**A table of crystals of space group R3m with their mean nearest-neighbour distance, elastic constant C44 and maximum zone-centre phonon frequency without LO shift**

The following table holds 8 crystals of space group R3m. For each of them the mean nearest-neighbour distance, elastic constant C44 and maximum zone-centre phonon frequency without LO shift were calculated with PET-OMat-S, and the program used was UPET.

```
crystal     mean nearest-neighbour distance (Å)  C44 (GPa)  max. phonon at Γ, no LO shift (cm⁻¹)
ScPb3B3                                  2.0716          4                                   973
Ta2Nb3V2C7                               2.1830        205                                   655
CoPt2IrSi8                               2.4011         22                                   383
TiTaNb2Ni8                               2.5018         81                                   389
Ti2AlCo                                  2.5855         38                                   286
AlCu3Ag                                  2.5917         33                                   312
Zr2Co2BiSb                               2.6342         87                                   231
AgAu4PdSn2                               2.8624          4                                   127
```

The maximum zone-centre phonon frequency without LO shift ranges from 127 cm⁻¹ for AgAu4PdSn2 up to 973 cm⁻¹ for ScPb3B3. On the whole, the maximum zone-centre phonon frequency without LO shift is lower where the mean nearest-neighbour distance is larger, although this is a tendency and not a strict rule. One exception: TiTaNb2Ni8 has a larger mean nearest-neighbour distance than CoPt2IrSi8 (2.5018 Å against 2.4011 Å), while its maximum zone-centre phonon frequency without LO shift is higher (389 cm⁻¹ against 383 cm⁻¹).